Calculated density and Young's modulus of crystals that contain oxygen

We calculated the density and Young's modulus of 10 crystals that contain oxygen. The method was MACE-MPA-0, and the runs were done in MACE 0.3.16.

| crystal | structure | density (g/cm³) | Young's modulus (GPa) |
|---|---|---|---|
| SrCaHf2O6 | P4/mmm | 6.887 | 226.9 |
| Hf2TiNbO8 | Cmmm | 7.101 | 218.6 |
| HfTiTa2O8 | I4/mmm | 9.546 | 202.8 |
| Al2CuO4 | spinel | 4.420 | 185.0 |
| WSnO5 | Pmn2_1 | 6.251 | 158.7 |
| La2ScTiO6 | Fm-3m | 6.051 | 140.3 |
| Mg3MnZn2O6 | P3m1 | 3.920 | 106.7 |
| GdScO3 | P-3m1 | 6.484 | 89.0 |
| Sr6SnPbO2 | Fm-3m | 5.291 | 83.3 |
| Cs5RbBr2O2 | I4/mmm | 4.006 | 25.8 |

In the table, HfTiTa2O8 has the highest density. That value is 9.546 g/cm³. At the other end sits Mg3MnZn2O6, with 3.920 g/cm³. Put the Young's modulus next to the density. Where the Young's modulus is higher, the density is mostly higher as well.

Not every pair follows this. For Al2CuO4, the Young's modulus is 185.0 GPa, above the 89.0 GPa of GdScO3. But the density of Al2CuO4 is 4.420 g/cm³, which is lower than the 6.484 g/cm³ of GdScO3. Take the 3 crystals that contain hafnium as one group. Their density averages 7.845 g/cm³. Everything else averages 5.203 g/cm³.